### Calculated distance to the site's neighbours, change in volume per atom, substitution energy and density of states near the Fermi level of point defects in crystals that contain nitrogen

Here we look at 12 point defects in crystals that contain nitrogen. For each one, PBEsol calculations in the unnamed code gave the distance to the site's neighbours, change in volume per atom, substitution energy and density of states near the Fermi level shown in the table.

```
crystal     crystal structure                      defect  mean distance to neighbours (Å)  change in volume (%)  substitution energy (eV)  DOS within 0.4 eV of the Fermi level (states/eV per atom)
VMoN2                   P-6m2  Sb-doped, cell of 36 atoms                           2.2469                 3.426                       6.9                                                      0.475
TiN                 rock salt  La-doped, cell of 54 atoms                           2.3223                 3.315                       4.7                                                      0.392
MoN                  P6_3/mmc  Ga-doped, cell of 32 atoms                           2.2745                 0.512                       2.2                                                      0.388
Hf3TiN4                  C2/m   C-doped, cell of 48 atoms                           2.1937                 0.302                       1.6                                                      0.346
HfN                 NiAs type   O-doped, cell of 48 atoms                           2.2959                 0.040                      -1.3                                                      0.249
ZrN                 rock salt  Ta-doped, cell of 54 atoms                           2.2294                -0.493                       1.8                                                      0.320
NbN                 NiAs type  Hf-doped, cell of 36 atoms                           2.2222                 0.467                      -1.0                                                      0.239
Hf2TiN3                P2_1/m   O-doped, cell of 24 atoms                           2.2863                 0.128                      -1.1                                                      0.358
Ta2CN                  Cmc2_1   B-doped, cell of 32 atoms                           2.2657                 1.147                       3.7                                                      0.577
Zr4HfN4                  I4/m  Bi-doped, cell of 36 atoms                           2.4597                 1.623                       4.7                                                      0.367
ZrHfN2                  P-6m2  Ta-doped, cell of 36 atoms                           2.2153                -0.736                       1.3                                                      0.253
Ga2In2AsN3                R3m  Pb-doped, cell of 32 atoms                           2.2863                 1.510                       2.0                                                      0.126
```

Crystals with a larger change in volume per atom mostly have a higher substitution energy as well. Not every pair follows this. For Hf-doped NbN and Ta-doped ZrN the change in volume per atom is 0.467 % and -0.493 %, and the substitution energy is -1.0 eV and 1.8 eV, so Hf-doped NbN has the larger change in volume per atom but the lower substitution energy.

The defects are neutral, and their energies are for atoms exchanged with the pure elements.